### Table of volume per atom, formation energy and density: crystals that contain silicon

I computed the volume per atom, formation energy and density for 16 crystals that contain silicon with LDA, using SIESTA 5.4.2, and collect the results in the following table. Unlike the other columns, the mean atomic mass comes from the formula and not from any calculation. With LDA, volumes usually come out slightly smaller than measured, which makes the densities slightly too high.

```
crystal         structure  volume per atom (Å³)  formation energy (eV/atom)  mean atomic mass (u)  density (g/cm³)
Si3Ge3N8             R-3m                  9.07                       -0.95                 29.59             5.41
Si7Sn                Amm2                 21.53                        0.08                 39.41             3.04
VCoSi        half-Heusler                 12.58                       -0.65                 45.99             6.07
Co6NiPdSi8             R3                 10.80                       -0.69                 46.46             7.15
BeSiAs2               R3m                 18.54                       -0.13                 46.74             4.19
Ti3Co3Si2Ge           P-6                 12.54                       -0.84                 49.91             6.61
SiGe                 P3m1                 21.17                        0.01                 50.36             3.95
Co6NiPtSi8             R3                 10.86                       -0.69                 52.00             7.95
VW2MoSi8             P2/m                 12.96                       -0.50                 61.60             7.90
CoPtSi2                Pm                 12.89                       -0.73                 77.55             9.99
NiPdIr2Si4             Pm                 13.49                       -0.67                 82.74            10.18
VIrSi        half-Heusler                 15.16                       -0.60                 90.42             9.91
CdCu2SiTe4          I-42m                 27.08                       -0.01                 97.25             5.96
OsSi             P6_3/mmc                 16.91                        0.53                109.16            10.72
Au2HgSiTe4          I-42m                 29.58                        0.14                141.63             7.95
Pt8Si3Ge               Pm                 14.46                       -0.58                143.13            16.43
```

In most cases, the crystal with the higher formation energy also has the larger volume per atom. One counterexample is OsSi compared with CdCu2SiTe4. Its formation energy is higher (0.53 eV/atom versus -0.01 eV/atom), while its volume per atom is smaller (16.91 Å³ versus 27.08 Å³). The mean volume per atom is 11.93 Å³ among the 5 crystals that contain cobalt and 18.18 Å³ among the others.